Table of elastic constant C33, elastic constant C44 and formation energy: crystals of space group I-42m

The table below lists the elastic constant C33, elastic constant C44 and formation energy of 10 crystals of space group I-42m, calculated at the PBEsol level with the unnamed plane-wave code.

| crystal | C33 (GPa) | C44 (GPa) | formation energy (eV/atom) |
|---|---|---|---|
| HfZnGa2N4 | 253 | 87 | -0.72 |
| BeAl2SiAs4 | 125 | 59 | -0.30 |
| Ga4GeSb2Te | 80 | 38 | -0.14 |
| Al4GeSb2Te | 81 | 37 | -0.13 |
| Cu2HgGeTe4 | 69 | 30 | -0.08 |
| Cu2PS4 | 75 | 29 | -0.29 |
| Au2HgSiTe4 | 62 | 24 | -0.02 |
| La4FeRu3Si4 | 81 | 22 | -0.75 |
| TlAgHg2Te4 | 52 | 19 | -0.10 |
| AlCd2AuSe4 | 73 | 19 | -0.50 |

Of the crystals listed, Au2HgSiTe4 has the highest formation energy (-0.02 eV/atom) and La4FeRu3Si4 the lowest (-0.75 eV/atom). Broadly, elastic constant C33 and formation energy move in opposite directions: where the elastic constant C33 is higher, the formation energy is usually lower. This does not hold for every pair. Al4GeSb2Te has the higher elastic constant C33 (81 GPa against 73 GPa for AlCd2AuSe4), yet its formation energy is higher: -0.13 eV/atom against -0.50 eV/atom. The elastic constant C33 hardly differs between Ga4GeSb2Te and La4FeRu3Si4 (80 GPa, 81 GPa), whereas the formation energy does (-0.14 eV/atom, -0.75 eV/atom). For the 5 entries that contain tellurium, the mean formation energy is -0.09 eV/atom. The remaining entries have a mean of -0.51 eV/atom.